Electron affinity, band gap and ionisation energy for a set of films with (010) faces

This table covers 12 films with (010) faces. Its columns show the electron affinity, band gap and ionisation energy. Each value is the result of a calculation with PBE, done in VASP.

| crystal | crystal structure | film | electron affinity (eV) | band gap (eV) | ionisation energy (eV) |
|---|---|---|---|---|---|
| HfTiO4(010) | P2_1/c | 9.5 Å | 4.619 | 2.9 | 7.56 |
| Zn5Te2SeS2(010) | Imm2 | 4.1 Å | 3.471 | 1.7 | 5.13 |
| GeSnO4(010) | Pmn2_1 | 9.3 Å | 6.588 | 1.5 | 8.05 |
| GeO2(010) | Pbcn | 8.1 Å | 6.452 | 1.3 | 7.73 |
| Ga2Se3(010) | – | 12 Å, Se at the surface | 4.162 | 1.3 | 5.44 |
| Zn3Te2S(010) | Cm | 18.9 Å | 3.970 | 1.2 | 5.12 |
| Al2GaInN4(010) | Cm | 4.9 Å | 4.310 | 1.0 | 5.28 |
| B2AsN(010) | Cm | 8.4 Å | 4.248 | 0.8 | 5.09 |
| Pt3Te4Se2(010) | Cm | 4.0 Å | 4.294 | 0.8 | 5.05 |
| YInB2N4(010) | Cm | 4.3 Å | 3.515 | 0.6 | 4.15 |
| Y2Sc3N5(010) | Immm | 4.7 Å | 2.522 | 0.6 | 3.09 |
| Al3As2P(010) | Imm2 | 6.0 Å | 5.047 | 0.5 | 5.55 |

In most cases, the crystal with the higher ionisation energy also has the larger electron affinity. Not every crystal fits. Zn5Te2SeS2(010) has a higher ionisation energy than Pt3Te4Se2(010), 5.13 eV against 5.05 eV. Yet its electron affinity is smaller, 3.471 eV against 4.294 eV. On average, the electron affinity is 5.886 eV for the 3 crystals that contain oxygen, and 3.949 eV for the others.